This table holds static permittivity, birefringence and refractive index for 8 crystals of four elements, each obtained from LDA calculations run in Quantum ESPRESSO 7.5.

| crystal | static relative permittivity | birefringence, extraordinary less ordinary index | long-wavelength refractive index |
|---|---|---|---|
| Mg2TiSiO6 (R3) | 13.40 | -0.1838 | 2.02 |
| BaCaCl2F2 (P4mm) | 11.14 | -0.0223 | 1.80 |
| Cs2NaYF6 (Fm-3m) | 8.62 | 0.0000 | 1.56 |
| Cs2YAgF6 (Fm-3m) | 12.98 | 0.0000 | 1.63 |
| Ba2CaTeO6 (I4/m) | 17.25 | 0.0047 | 2.01 |
| Li2TaNbO6 (R3) | 39.72 | 0.0212 | 2.33 |
| ZrBN2Cl (I-4m2) | 17.93 | 0.0287 | 2.58 |
| HfBN2Cl (I-4m2) | 15.85 | 0.0427 | 2.47 |

The birefringence ranges from -0.1838 for Mg2TiSiO6 to 0.0427 for HfBN2Cl. Crystals with a higher birefringence mostly have a higher refractive index as well. Cs2NaYF6 and Mg2TiSiO6 go against this: Cs2NaYF6 has the higher birefringence (0.0000 against -0.1838), yet its refractive index is lower, 1.56 against 2.02.